This data set lists the maximum atomic spin moment and mean nearest-neighbour distance of 8 crystals that contain iridium, all calculated with PBEsol in Quantum ESPRESSO.

| crystal | max. spin moment of an atom (μB) | mean nearest-neighbour distance (Å) |
|---|---|---|
| Co4NiCu2Ir (P2/m) | 1.80 | 2.480 |
| Mn3FeIr12 (Im-3m) | 2.16 | 2.664 |
| VIr3O6 (R3) | 1.47 | 2.025 |
| MnFeNi5Ir (Pmm2) | 2.94 | 2.473 |
| IrRu (Cmmm) | 0.57 | 2.660 |
| CoIr (WC type) | 1.72 | 2.568 |
| NiIr3 (Cu3Au type) | 0.69 | 2.662 |
| CoIr2 (CdI2 type) | 1.56 | 2.562 |

The largest mean nearest-neighbour distance in the table belongs to Mn3FeIr12, at 2.664 Å. The smallest belongs to VIr3O6, at 2.025 Å. There is no clear connection between the mean nearest-neighbour distance and the maximum atomic spin moment among these crystals. The mean nearest-neighbour distance hardly separates Mn3FeIr12 (2.664 Å) from NiIr3 (2.662 Å), whereas the maximum atomic spin moment does: 2.16 μB for Mn3FeIr12 and 0.69 μB for NiIr3.